Band gap, mean nearest-neighbour distance and formation energy of crystals that contain magnesium

The following data cover 13 crystals that contain magnesium. For each crystal they give the band gap, mean nearest-neighbour distance and formation energy, calculated with PBEsol in VASP.

| crystal | structure | band gap (eV) | mean nearest-neighbour distance (Å) | formation energy (eV/atom) |
|---|---|---|---|---|
| Mg2ScTa | Pmm2 | 0.00 | 2.9015 | 0.26 |
| LiMg14Hf | Amm2 | 0.00 | 3.0830 | 0.05 |
| Mg3As2P4 | P-43m | 0.00 | 2.5122 | -0.09 |
| Mg8Si3Ge | Pm-3m | 0.00 | 2.7404 | -0.19 |
| LuMgGa3In3 | P-4m2 | 0.00 | 3.0211 | -0.21 |
| MgInTe2I | P2/m | 0.00 | 2.8681 | -0.44 |
| MgHg2PbS4 | P3m1 | 0.45 | 2.5432 | -0.49 |
| Mg6Te5Se | P3m1 | 1.95 | 2.7296 | -0.87 |
| Mg6Te4SeS | Cm | 0.40 | 2.7905 | -0.96 |
| Mg3Zn2S5 | C2/m | 1.13 | 2.5358 | -1.10 |
| MgTiN2 | P6_3/mmc | 0.00 | 2.1154 | -1.31 |
| MgCu2O3 | Pmmn | 0.00 | 1.9251 | -1.32 |
| Mg2ZnGeO4 | P4/mmm | 0.00 | 2.1895 | -1.85 |

Crystals with a higher formation energy tend to have a larger mean nearest-neighbour distance. Mg3As2P4 runs against this tendency when compared with Mg6Te4SeS. Its formation energy is higher, with -0.09 eV/atom as opposed to -0.96 eV/atom. Its mean nearest-neighbour distance, however, is smaller, with 2.5122 Å as opposed to 2.7905 Å. Of the crystals listed, LiMg14Hf has the largest mean nearest-neighbour distance, at 3.0830 Å. The smallest mean nearest-neighbour distance belongs to MgCu2O3, at 1.9251 Å. Band gaps calculated with PBEsol are usually smaller than measured ones. Not every crystal considered here is known to be producible. Calculations of this type cannot decide that question, and some of the crystals exist only in theory.